Computed surface energy, minimum direct gap and electron affinity for a set of films that contain sulfur

The surface energy, minimum direct gap and electron affinity in this table belong to 10 films that contain sulfur and result from calculations with PBE in Quantum ESPRESSO 7.5.

```
crystal,crystal structure,film,surface energy (J/m²),minimum direct gap (eV),electron affinity (eV)
AuPS4(100),I-4,13.1 Å,-0.3,0.556,5.24
In2CS(11-20),R3m,7.7 Å,0.7,0.666,4.36
SnPb2Se2S(11-20),P3m1,6.5 Å,0.4,0.755,3.89
Hg2SeS(11-20),P3m1,8.7 Å,0.1,0.857,4.75
Pb6Se5S(010),C2/m,13.1 Å,0.3,0.945,3.79
ZnHg2SeS2(11-20),P3m1,8.3 Å,0.1,1.007,4.70
CuInS2(11-20),P3m1,3.9 Å,0.2,1.051,4.09
Sc4Se2SO3(100),C2,4.4 Å,0.3,1.767,3.64
ZnCdHgS3(11-20),P3m1,4.1 Å,0.2,1.891,4.04
LaBiS3(11-20),P3m1,6.9 Å,0.2,2.039,3.15
```

As the minimum direct gap rises, the electron affinity tends to fall. The tendency breaks for ZnHg2SeS2(11-20) and SnPb2Se2S(11-20). With 1.007 eV against 0.755 eV, the minimum direct gap of ZnHg2SeS2(11-20) is larger, yet its electron affinity (4.70 eV) is larger than that of SnPb2Se2S(11-20) (3.89 eV). The trend also fails for Hg2SeS(11-20) and In2CS(11-20). Here Hg2SeS(11-20) reaches a larger minimum direct gap than In2CS(11-20) does (0.857 eV and 0.666 eV), while the electron affinity of Hg2SeS(11-20) is larger than that of In2CS(11-20) (4.75 eV and 4.36 eV). The electron affinity ranges from 3.15 eV for LaBiS3(11-20) up to 5.24 eV for AuPS4(100).